Crystals that contain molybdenum and their calculated formation energy and mean nearest-neighbour distance

The table below lists the formation energy and mean nearest-neighbour distance of 11 crystals that contain molybdenum, calculated with PBEsol in the unnamed code. The mean atomic mass requires no calculation. It is obtained from the formula of each crystal.

```
crystal      structure  formation energy (eV/atom)  mean atomic mass (u)  mean nearest-neighbour distance (Å)
TaWMo             Fmm2                     -0.0812                 153.6                                 2.71
Rb4MoPbCl12       R-3m                     -1.4307                  59.5                                 2.70
RuMo              Pmma                      0.0549                  98.5                                 2.67
Ga3Mo2            P4/m                     -0.0517                  80.2                                 2.55
Mo5Ge3        P6_3/mcm                     -0.0717                  87.2                                 2.54
Mo5As4            I4/m                     -0.3255                  86.6                                 2.51
Ru3MoSi4         P-6m2                     -0.5179                  63.9                                 2.46
Ti2Co7Mo4          R3m                     -0.1873                  68.6                                 2.44
RuMoN            I-4m2                     -0.0375                  70.3                                 2.04
WMo2O9            Cmmm                     -1.9932                  43.3                                 1.90
HfMoO5              Cm                     -2.5511                  50.6                                 1.85
```

On the whole, the formation energy is higher where the mean atomic mass is higher. The tendency does not hold for TaWMo and RuMoN. The mean atomic mass is 153.6 u for TaWMo and 70.3 u for RuMoN, but the formation energy of TaWMo, -0.0812 eV/atom, is lower than the -0.0375 eV/atom of RuMoN. Among these crystals, the formation energy is highest for RuMo (0.0549 eV/atom) and lowest for HfMoO5 (-2.5511 eV/atom).